We have now completed PET-MAD-S 1.6 calculations in UPET 0.3.1 for 15 point defects in crystals that contain gallium, and the table below gives the resulting outward shift of the neighbours and maximum shift of a host atom for each of them.

| crystal | crystal structure | defect | mean outward shift of neighbours (Å) | max. shift of a host atom (Å) |
|---|---|---|---|---|
| Nb3Ga | Pm-3n | Ga vacancy, cell of 31 atoms | 0.000 | 0.0 |
| Nb6AlGa | Pm-3 | Nb vacancy, cell of 31 atoms | 0.005 | 0.2 |
| GaIn2Sb3 | P3m1 | In vacancy (site 1 of 2), cell of 23 atoms | −0.322 | 0.3 |
| Ga3In3As5P | R3 | As-on-Ga antisite, cell of 24 atoms | 0.102 | 0.2 |
| Al2Ga4Sb3P3 | P-4m2 | Ga vacancy (site 1 of 2), cell of 23 atoms | −0.332 | 0.8 |
| AlGa3P4 | Pmm2 | P-on-Ga antisite (site 2 of 2), cell of 32 atoms | −0.093 | 0.1 |
| Sc2GaBi3 | P-6m2 | Bi vacancy (6-fold site), cell of 23 atoms | 0.182 | 0.2 |
| AlGa3Bi2As2 | P3m1 | Ga-on-Al antisite, cell of 32 atoms | 0.005 | 0.0 |
| Ga3AlAs4 | Pm | Ga vacancy (site 5 of 6), cell of 31 atoms | −0.139 | 0.2 |
| Al3Ga3As2P4 | Pmm2 | As-on-Al antisite (site 1 of 3), cell of 24 atoms | 0.113 | 0.1 |
| Ga5AsP4 | Cm | P vacancy (site 4 of 4), cell of 29 atoms | −0.116 | 0.5 |
| AlGa2Sb3 | Pm | Al vacancy (site 2 of 2), cell of 23 atoms | −0.236 | 0.3 |
| GaSb | I-4m2 | Ga vacancy, +3% biaxial strain in the (001) plane, cell of 31 atoms | −0.252 | 0.3 |
| Ga2Au | antifluorite | Au vacancy, cell of 23 atoms | −0.196 | 0.2 |
| AlGa | C2/m | Ga vacancy, cell of 35 atoms | −0.072 | 0.2 |

Of all the entries, the Bi vacancy in Sc2GaBi3 shows the largest outward shift of the neighbours, namely 0.182 Å, and the Ga vacancy in Al2Ga4Sb3P3 the smallest, namely −0.332 Å. On the whole, crystals with a larger maximum shift of a host atom tend to have a smaller outward shift of the neighbours, although the trend is not without exceptions. The comparison between the Bi vacancy in Sc2GaBi3 and the Ga vacancy in Nb3Ga runs the other way. Although the maximum shift of a host atom of the Bi vacancy in Sc2GaBi3 is larger, at 0.2 Å against 0.0 Å, its outward shift of the neighbours is larger, at 0.182 Å against 0.000 Å. The comparison of the As-on-Ga antisite in Ga3In3As5P with the P-on-Ga antisite in AlGa3P4 also runs against the trend, since the As-on-Ga antisite in Ga3In3As5P reaches a larger maximum shift of a host atom (0.2 Å versus 0.1 Å) but its outward shift of the neighbours (0.102 Å) is larger than that of the P-on-Ga antisite in AlGa3P4 (−0.093 Å).